Maximum atomic spin moment and gap between filled and empty levels of point defects in crystals that contain sodium

The table below lists the maximum atomic spin moment and gap between filled and empty levels of 6 point defects in crystals that contain sodium, all calculated with PBEsol in FLEUR.

| crystal | crystal structure | defect | max. spin moment of an atom (μB) | gap between filled and empty levels (eV) |
|---|---|---|---|---|
| KNa4Cl5 | Immm | H interstitial, cell of 31 atoms | 0.44 | 1.865 |
| NaRhO2 | R-3m | 25% Mg, −3% biaxial strain in the (0001) plane | 0.69 | 0.253 |
| NaF | rock salt | Zn-doped, cell of 32 atoms | 0.33 | 0.053 |
| NaI | rock salt | 25% Te | 0.46 | 0.000 |
| Na2HCl | R-3m | Te-doped, −0.8% biaxial strain in the (0001) plane, cell of 28 atoms | 0.47 | 0.000 |
| NaScO2 | R-3m | Pb-doped, +4.5% biaxial strain in the (0001) plane, cell of 28 atoms | 0.13 | 0.000 |

We find no clear connection between the maximum atomic spin moment and the gap between filled and empty levels of these crystals.